For 8 crystals of space group Pnnm, the density of states near the Fermi level and formation energy were calculated with PBE using Quantum ESPRESSO and are given below. The mean atomic mass is not a calculated result but follows directly from the formula.

| crystal | mean atomic mass (u) | DOS within 0.2 eV of the Fermi level (states/eV per atom) | formation energy (eV/atom) |
|---|---|---|---|
| CuS2 | 42.6 | 0.45 | -0.107 |
| CuAuSn2 | 124.5 | 0.34 | -0.106 |
| Ag3Pd | 107.5 | 0.35 | -0.041 |
| Ag3Pt | 129.7 | 0.37 | 0.002 |
| NiCuSn2 | 89.9 | 0.43 | -0.129 |
| FeB4 | 19.8 | 0.35 | -0.155 |
| NiSb2 | 100.7 | 0.43 | -0.180 |
| ZrMoN2 | 53.8 | 0.47 | -0.900 |

As a tendency, the formation energy is higher for the crystals with a higher mean atomic mass. NiSb2 does not follow this tendency: its mean atomic mass is higher than that of CuS2 (100.7 u compared with 42.6 u), yet its formation energy is lower (-0.180 eV/atom compared with -0.107 eV/atom). In this set, ZrMoN2 has the lowest formation energy, -0.900 eV/atom, and Ag3Pt the highest, 0.002 eV/atom.